### Exercise: Poisson's ratio, longitudinal speed of sound, Young's modulus and transverse speed of sound across crystals that contain strontium

Here 6 crystals that contain strontium are compared by their Poisson's ratio, longitudinal speed of sound, Young's modulus and transverse speed of sound, each value calculated with r2SCAN+SOC as implemented in the unnamed code.

```
crystal,structure,Poisson's ratio,longitudinal speed of sound (km/s),Young's modulus (GPa),transverse speed of sound (km/s)
SrTaNO2,C2/m,0.2587,6.5,278.48,3.735
Sr3BiN,Pm-3m,0.1720,4.2,93.13,2.648
SrBiIO2,Cmcm,0.2677,3.3,57.39,1.869
SrBiBrO2,Cmcm,0.2796,3.4,56.76,1.864
Sr3BiP,Pm-3m,0.2089,3.8,56.36,2.311
Sr3BiAs,Pm-3m,0.2190,3.6,50.71,2.147
```

Next, set Poisson's ratio against transverse speed of sound. On the whole, the crystals with a higher Poisson's ratio are those with a lower transverse speed of sound. Compare SrTaNO2 with Sr3BiP. With 0.2587 against 0.2089, SrTaNO2 has the higher Poisson's ratio, and still its transverse speed of sound is higher: 3.735 km/s against 2.311 km/s.

Averaged over the 3 crystals that contain oxygen, the Poisson's ratio comes to 0.2687, compared with 0.2000 for the rest. At the top of the range stands SrBiBrO2, with a Poisson's ratio of 0.2796. At the bottom stands Sr3BiN, with 0.1720. Consider the series Sr3BiN 0.1720, Sr3BiP 0.2089, Sr3BiAs 0.2190. One element is replaced by the next heavier member of its group each time, and each step raises the Poisson's ratio.